### Computed lattice parameter c, elastic constant C11, elastic constant C44 and elastic constant C12 for a set of crystals of space group R3 that contain oxygen

Here we compare 6 crystals of space group R3 that contain oxygen in terms of their lattice parameter c, elastic constant C11, elastic constant C44 and elastic constant C12. The values were computed with PET-MAD-S 1.6, using UPET.

<table>
<tr><th>crystal</th><th>c (Å)</th><th>C11 (GPa)</th><th>C44 (GPa)</th><th>C12 (GPa)</th></tr>
<tr><td>AlGaIn2O6</td><td>13.7605</td><td>360</td><td>82.0</td><td>170</td></tr>
<tr><td>NaLiTaVO6</td><td>13.5800</td><td>214</td><td>36.5</td><td>82</td></tr>
<tr><td>MgCdPb2O6</td><td>14.6120</td><td>240</td><td>48.0</td><td>126</td></tr>
<tr><td>Mg2VBO6</td><td>14.2671</td><td>299</td><td>47.7</td><td>92</td></tr>
<tr><td>MgCdSn2O6</td><td>14.4240</td><td>295</td><td>54.3</td><td>139</td></tr>
<tr><td>MgCdGe2O6</td><td>14.2576</td><td>354</td><td>59.0</td><td>151</td></tr>
</table>

Sorting the crystals by elastic constant C12 gives exactly the same order as sorting them by elastic constant C44, without a single exception. Along MgCdGe2O6 151 GPa, MgCdSn2O6 139 GPa, MgCdPb2O6 126 GPa, in which one element descends its group of the periodic table, the elastic constant C12 goes down with every step.